Here are 15 films with (11-20) faces with their ionisation energy and band gap. The values come from r2SCAN calculations run in GPAW. All structures come from an earlier relaxation with PBEsol.

| crystal | crystal structure | film | ionisation energy (eV) | band gap (eV) |
|---|---|---|---|---|
| Y2H2C(11-20) | P-3m1 | 3.6 Å | 2.6 | 1.101 |
| Al4Ga2Bi3Sb3(11-20) | – | 9 Å, Bi at the surface | 4.5 | 0.720 |
| CdSnTeSe(11-20) | R3m | 8.5 Å | 4.6 | 0.821 |
| Ge(11-20) | P6_3/mmc | 10.0 Å, H-capped | 4.6 | 1.396 |
| SiGe(11-20) | wurtzite | 7.8 Å, H-capped | 4.9 | 1.957 |
| Al2GaSb3(11-20) | – | 9 Å, Sb at the surface | 5.0 | 0.899 |
| GaSb(11-20) | wurtzite | 8.6 Å | 5.0 | 1.167 |
| Si5Sn(11-20) | P3m1 | 4.0 Å, H-capped | 5.2 | 2.317 |
| In2SbP(11-20) | R3m | 4.4 Å | 5.3 | 1.752 |
| GaInBP3(11-20) | P3m1 | 7.5 Å | 5.3 | 1.105 |
| LiScS2(11-20) | P-6m2 | 8.7 Å | 5.3 | 1.959 |
| Ga2InAs2P(11-20) | P3m1 | 8.1 Å | 5.3 | 1.409 |
| GaAlAs2(11-20) | R3m | 4.0 Å | 5.7 | 2.022 |
| Al2AsP(11-20) | P3m1 | 11.8 Å | 5.8 | 1.956 |
| GaInP2(11-20) | P3m1 | 4.0 Å | 5.9 | 2.161 |

Band gap and ionisation energy tend to move together here. The crystals with a larger band gap mostly show a higher ionisation energy. SiGe(11-20) and GaInBP3(11-20) go against this. SiGe(11-20) has the larger band gap of the two (1.957 eV against 1.105 eV), yet its ionisation energy is lower: 4.9 eV against 5.3 eV. With band gap values of 1.101 eV and 1.105 eV, Y2H2C(11-20) and GaInBP3(11-20) are almost level. Their ionisation energy is not, at 2.6 eV for Y2H2C(11-20) and 5.3 eV for GaInBP3(11-20).